We calculate the maximum gap near the Fermi level and change in volume per atom of 8 point defects in crystals that contain oxygen with PBE, using the unnamed code, and collect the values in the table below.

| crystal | crystal structure | defect | max. gap near the Fermi level (eV) | change in volume (%) |
|---|---|---|---|---|
| La2O3 | P-3m1 | P-doped, cell of 30 atoms | 2.4 | 4.814 |
| Al2O3 | C2/m | 8.33% Ge | 2.4 | 2.392 |
| SiO2 | P6_322 | F-doped, cell of 36 atoms | 4.5 | 1.889 |
| YTaO4 | P2/c | 3.12% N | 2.7 | 0.445 |
| SrFe2P4O14 | P-1 | Ge-doped, cell of 42 atoms | 0.9 | 0.126 |
| Ta2O5 | Cmmm | Cl-doped, +1.5% biaxial strain in the (001) plane, cell of 28 atoms | 2.4 | -0.420 |
| Ag2O | Pn-3m | 25% F | 0.5 | -6.464 |
| SnO2 | P3_121 | 16.7% Ga | 0.7 | -13.920 |

- The change in volume per atom is largest for P-doped La2O3, at 4.814 %, and smallest for SnO2 with 16.7% Ga, at -13.920 %.
- Where the change in volume per atom is larger, the maximum gap near the Fermi level is mostly larger too.
- The tendency does not hold for P-doped La2O3 and F-doped SiO2. With 4.814 % against 1.889 %, P-doped La2O3 has the larger change in volume per atom, yet its maximum gap near the Fermi level is smaller: 2.4 eV against 4.5 eV.